Results for crystals of space group Pmm2 that contain selenium: volume per atom and density

Calculated values of volume per atom and density follow for 11 crystals of space group Pmm2 that contain selenium. Method: rev-vdW-DF2. Program: VASP 6.6.1.

```
crystal     volume per atom (Å³)  density (g/cm³)
Cr2SeCl2O                  18.57             4.02
Mg2CdSnSe4                 27.61             4.48
Cr2SeBr2O                  20.62             4.82
TiMnSe2Br2                 23.71             4.91
Cr2SeI2O                   23.72             5.28
Nb2MoSnSe8                 22.71             6.29
TaNb2MoSe8                 21.66             6.99
ReMo3Se8                   20.37             7.51
Pb4TeSe2S                  30.20             7.88
Pb4TeSeS2                  28.93             7.89
W2Se3S                     19.97             8.82
```

Knowing the volume per atom of a crystal in this table does not help predict its density. Density follows from two numbers: mean atomic mass and volume per atom. Divide the first by the second. If mass is in u and volume in Å³, a factor of 1.6605 gives g/cm³. With 20.62 Å³ and 20.37 Å³, Cr2SeBr2O and ReMo3Se8 match in volume per atom. In density they differ, at 4.82 g/cm³ and 7.51 g/cm³.